### Table of density of states near the Fermi level and distance to the site's neighbours for point defects in crystals that contain silicon

This table contains calculated density of states near the Fermi level and distance to the site's neighbours for 7 point defects in crystals that contain silicon. Method: PBEsol. Code: unnamed code.

| crystal | crystal structure | defect | DOS within 0.4 eV of the Fermi level (states/eV per atom) | mean distance to neighbours (Å) |
|---|---|---|---|---|
| SiGeSn2 | P3m1 | Sb-doped, cell of 32 atoms | 0.21 | 2.8287 |
| WSi2 | I4/mmm | 10% Cr | 0.31 | 2.6146 |
| NiSi | Pmmn | Cu-doped, cell of 32 atoms | 0.31 | 2.4971 |
| CoNiSi2 | Pmc2_1 | As-doped, cell of 32 atoms | 0.34 | 2.4262 |
| CoSi2 | fluorite | Ni-doped, cell of 24 atoms | 0.30 | 2.3276 |
| TiMo2SiC4 | P3m1 | 8.33% Ta | 0.48 | 2.0477 |
| TaSiC2 | P3m1 | Ga-doped, cell of 32 atoms | 0.22 | 2.0419 |

The density of states near the Fermi level does not follow the distance to the site's neighbours in any consistent way here. Sb-doped SiGeSn2 has the largest distance to the site's neighbours in the table, 2.8287 Å. The smallest is that of Ga-doped TaSiC2, 2.0419 Å.